For 8 crystals that contain cobalt, the net spin moments per atom have been calculated with r2SCAN, using VASP 6.6.1. The results are collected in the table below. Prior to these calculations, the crystal structures had been relaxed with PBE. The mean atomic mass is included for reference. It is obtained from the formula and does not depend on the calculations.

<table>
<tr><th>crystal</th><th>structure</th><th>mean atomic mass (u)</th><th>net moment per atom (μB)</th></tr>
<tr><td>MnFeCo2</td><td>P4mm</td><td>57.16</td><td>2.40</td></tr>
<tr><td>MnCo7</td><td>Cmm2</td><td>58.43</td><td>1.95</td></tr>
<tr><td>MnCoNi2</td><td>Pmmm</td><td>57.81</td><td>1.71</td></tr>
<tr><td>Co3Ir</td><td>P6_3/mmc</td><td>92.25</td><td>1.62</td></tr>
<tr><td>Fe2CoO4</td><td>spinel</td><td>33.52</td><td>1.31</td></tr>
<tr><td>Co2Cu2Ag</td><td>R3m</td><td>70.57</td><td>0.74</td></tr>
<tr><td>VAlCoCu</td><td>P4mm</td><td>50.10</td><td>0.43</td></tr>
<tr><td>Al2CoPt</td><td>P4/mmm</td><td>76.99</td><td>0.22</td></tr>
</table>

The largest net spin moment per atom in the table belongs to MnFeCo2 (2.40 μB), the smallest to Al2CoPt (0.22 μB). For these crystals, net spin moment per atom and mean atomic mass appear to vary independently of each other.